The elastic constant C11 and volume per atom of crystals that contain sulfur

The table below listed the elastic constant C11 and volume per atom of 9 crystals that contain sulfur, all calculated with r2SCAN in VASP.

| crystal | structure | C11 (GPa) | volume per atom (Å³) |
|---|---|---|---|
| PbS | zinc blende | 39.8 | 36.0 |
| BeAg2PbS4 | I-42m | 73.7 | 21.8 |
| AlCd2AgS4 | I-42m | 81.8 | 23.3 |
| CuInS2 | P-4m2 | 126.4 | 21.2 |
| Ba2AlOsS6 | Fm-3m | 126.5 | 21.6 |
| PdS | NiAs type | 135.4 | 16.3 |
| WS2 | Fd-3m | 150.9 | 17.6 |
| BeS | wurtzite | 194.8 | 14.5 |
| PtS | P4_2/mmc | 214.9 | 18.7 |

When the crystals were compared by elastic constant C11 and by volume per atom, a higher elastic constant C11 was mostly matched by a smaller volume per atom. One exception was PtS. Its elastic constant C11 of 214.9 GPa was higher than the 135.4 GPa of PdS, but its volume per atom of 18.7 Å³ was larger than the 16.3 Å³ of PdS. Of all entries, PtS had the highest elastic constant C11 (214.9 GPa) and PbS the lowest elastic constant C11 (39.8 GPa).